The mean nearest-neighbour distance and layer spacing of 18 sheets that contain germanium follow. They were calculated with UPET, using PET-OMat-S+D3(BJ).

| crystal | form | mean nearest-neighbour distance (Å) | layer spacing (Å) |
|---|---|---|---|
| Hg2GeO4 | 2 layers | 1.857 | 3.115 |
| GeS2 | 4 layers | 2.247 | 5.324 |
| SiGeP2 | 2 layers | 2.297 | 6.559 |
| GeP | 2 layers | 2.354 | 6.139 |
| GeAsSe | 2 layers | 2.415 | 5.856 |
| GeSnS4 | 2 layers | 2.460 | 5.902 |
| GeSeS | turned 180°, S over Ge | 2.479 | 5.930 |
| GeSnSe2S2 | 3 layers | 2.527 | 5.928 |
| Ga3TlGe4Te4 | 2 layers | 2.553 | 11.705 |
| GeSn3Se4S4 | 2 layers | 2.564 | 5.957 |
| CrGeTe3 | 2 layers | 2.590 | 6.732 |
| GeSn2Se6 | 2 layers | 2.648 | 6.014 |
| GeSn3Se8 | 2 layers | 2.656 | 6.029 |
| GeSbTe3 | 2 layers | 2.673 | 7.056 |
| ZrGeTe4 | 2 layers | 2.750 | 7.886 |
| GeSnSb4Se8 | 2 layers | 2.779 | 13.207 |
| GeSnSb4Te8 | 2 layers | 2.973 | 13.632 |
| GeSnBi4Te8 | 2 layers | 3.014 | 13.912 |

Of all entries, GeSnBi4Te8 has the largest mean nearest-neighbour distance: 3.014 Å. At the other end is Hg2GeO4, with 1.857 Å. There is a positive tendency. Where the layer spacing is larger, the mean nearest-neighbour distance is mostly larger too. An exception: SiGeP2 has a larger layer spacing than GeSnSe2S2 (6.559 Å against 5.928 Å). Its mean nearest-neighbour distance is smaller all the same (2.297 Å against 2.527 Å).